For 18 crystals of three elements, the band gap and longitudinal speed of sound were calculated at the PBEsol level in GPAW 26.7.0. The results are tabulated below.

| crystal | band gap (eV) | longitudinal speed of sound (km/s) |
|---|---|---|
| LaLuO3 (P-3m1) | 4.0 | 4.630 |
| K4SnS4 (P-43m) | 1.9 | 3.561 |
| KLi2Sb (Heusler) | 1.5 | 3.935 |
| LaTlSe2 (R-3m) | 1.4 | 3.184 |
| ZrPtSn (half-Heusler) | 1.0 | 4.754 |
| BeGeAs2 (I-42d) | 0.5 | 5.480 |
| GaAgTe2 (I-42d) | 0.3 | 3.521 |
| NaMnAs (P4/nmm) | 0.2 | 4.267 |
| GaTlSe2 (I4/mcm) | 0.2 | 2.792 |
| Al3GaFe2 (C2) | 0.2 | 6.956 |
| SiGeSn2 (P3m1) | 0.0 | 4.009 |
| BaGeO3 (cubic perovskite) | 0.0 | 6.768 |
| AlNiCu (Pmmm) | 0.0 | 5.876 |
| MgAgBi (half-Heusler) | 0.0 | 3.301 |
| LiInGe (half-Heusler) | 0.0 | 4.354 |
| Hg2SeS (I-42d) | 0.0 | 3.107 |
| CaMgSi (P4/nmm) | 0.0 | 6.697 |
| Ge4Te3S (Pm-3m) | 0.0 | 4.463 |

The band gap did not follow the longitudinal speed of sound in any evident way.

The PBEsol band gaps were expected to be somewhat smaller than measured ones, as is usual for this method.